**Densities of states near the Fermi level computed for crystals of space group P4/nmm**

The table lists densities of states near the Fermi level for 9 crystals of space group P4/nmm, calculated with HSEsol in the unnamed code. The crystal structures were relaxed beforehand with r2SCAN. The mean atomic mass is not a calculated result. It follows directly from the chemical formula.

| crystal | mean atomic mass (u) | DOS within 0.2 eV of the Fermi level (states/eV per atom) |
|---|---|---|
| TaSiSb | 110.27 | 0.16 |
| TaSiP | 80.00 | 0.17 |
| TaSiAs | 94.65 | 0.24 |
| CrAl | 39.49 | 0.29 |
| Ta2Ni3 | 107.60 | 0.33 |
| IrRu | 146.64 | 0.71 |
| PdRu | 103.75 | 0.78 |
| RhRu | 101.99 | 0.82 |
| NiRu | 79.88 | 0.97 |

Density of states near the Fermi level and mean atomic mass do not follow each other in any evident way here. Mean density of states near the Fermi level: 0.82 states/eV per atom for the 4 crystals that contain ruthenium, 0.24 states/eV per atom for the remaining crystals.

Going down the group in the series TaSiP 0.17 states/eV per atom, TaSiAs 0.24 states/eV per atom, TaSiSb 0.16 states/eV per atom, the density of states near the Fermi level shows no consistent direction of change. Density of states near the Fermi level ranges from 0.16 states/eV per atom for TaSiSb to 0.97 states/eV per atom for NiRu.